Computed c-axis product of resistivity and mean free path, density of states near the Fermi level and mean nearest-neighbour distance for crystals of two elements

Calculated values of c-axis product of resistivity and mean free path, density of states near the Fermi level and mean nearest-neighbour distance for 11 crystals of two elements are collected in the table. The calculations used PBEsol in VASP.

```json
[
  {"crystal": "PtRh", "structure": "P4/nmm", "c-axis product of resistivity and mean free path (×10⁻¹⁶ Ω m²)": 5.455, "DOS within 0.2 eV of the Fermi level (states/eV per atom)": 1.64, "mean nearest-neighbour distance (Å)": 2.67},
  {"crystal": "AgPt3", "structure": "I4/mmm", "c-axis product of resistivity and mean free path (×10⁻¹⁶ Ω m²)": 8.809, "DOS within 0.2 eV of the Fermi level (states/eV per atom)": 1.29, "mean nearest-neighbour distance (Å)": 2.78},
  {"crystal": "Zr2Ir", "structure": "I4/mcm", "c-axis product of resistivity and mean free path (×10⁻¹⁶ Ω m²)": 11.125, "DOS within 0.2 eV of the Fermi level (states/eV per atom)": 1.18, "mean nearest-neighbour distance (Å)": 2.79},
  {"crystal": "IrRu3", "structure": "R-3m", "c-axis product of resistivity and mean free path (×10⁻¹⁶ Ω m²)": 4.568, "DOS within 0.2 eV of the Fermi level (states/eV per atom)": 0.97, "mean nearest-neighbour distance (Å)": 2.66},
  {"crystal": "SrCd4", "structure": "I4/mmm", "c-axis product of resistivity and mean free path (×10⁻¹⁶ Ω m²)": 12.640, "DOS within 0.2 eV of the Fermi level (states/eV per atom)": 0.52, "mean nearest-neighbour distance (Å)": 2.95},
  {"crystal": "Pt2Si3", "structure": "P-3m1", "c-axis product of resistivity and mean free path (×10⁻¹⁶ Ω m²)": 11.357, "DOS within 0.2 eV of the Fermi level (states/eV per atom)": 0.43, "mean nearest-neighbour distance (Å)": 2.47},
  {"crystal": "TiH2", "structure": "I4/mmm", "c-axis product of resistivity and mean free path (×10⁻¹⁶ Ω m²)": 13.731, "DOS within 0.2 eV of the Fermi level (states/eV per atom)": 0.38, "mean nearest-neighbour distance (Å)": 1.90},
  {"crystal": "TaNi3", "structure": "I4/mmm", "c-axis product of resistivity and mean free path (×10⁻¹⁶ Ω m²)": 16.503, "DOS within 0.2 eV of the Fermi level (states/eV per atom)": 0.37, "mean nearest-neighbour distance (Å)": 2.54},
  {"crystal": "WB2", "structure": "R-3m", "c-axis product of resistivity and mean free path (×10⁻¹⁶ Ω m²)": 6.459, "DOS within 0.2 eV of the Fermi level (states/eV per atom)": 0.30, "mean nearest-neighbour distance (Å)": 1.93},
  {"crystal": "WGe2", "structure": "I4/mmm", "c-axis product of resistivity and mean free path (×10⁻¹⁶ Ω m²)": 15.052, "DOS within 0.2 eV of the Fermi level (states/eV per atom)": 0.28, "mean nearest-neighbour distance (Å)": 2.68},
  {"crystal": "ZrBe5", "structure": "P6/mmm", "c-axis product of resistivity and mean free path (×10⁻¹⁶ Ω m²)": 19.010, "DOS within 0.2 eV of the Fermi level (states/eV per atom)": 0.25, "mean nearest-neighbour distance (Å)": 2.24}
]
```

Crystals with a larger c-axis product of resistivity and mean free path mostly have a lower density of states near the Fermi level, though not without exceptions. Compare SrCd4 with WB2: SrCd4 has the larger c-axis product of resistivity and mean free path, 12.640 ×10⁻¹⁶ Ω m² against 6.459 ×10⁻¹⁶ Ω m², and still its density of states near the Fermi level (0.52 states/eV per atom) is higher than that of WB2 (0.30 states/eV per atom). With 19.010 ×10⁻¹⁶ Ω m², ZrBe5 has the largest c-axis product of resistivity and mean free path in the table, while IrRu3 has the smallest, 4.568 ×10⁻¹⁶ Ω m².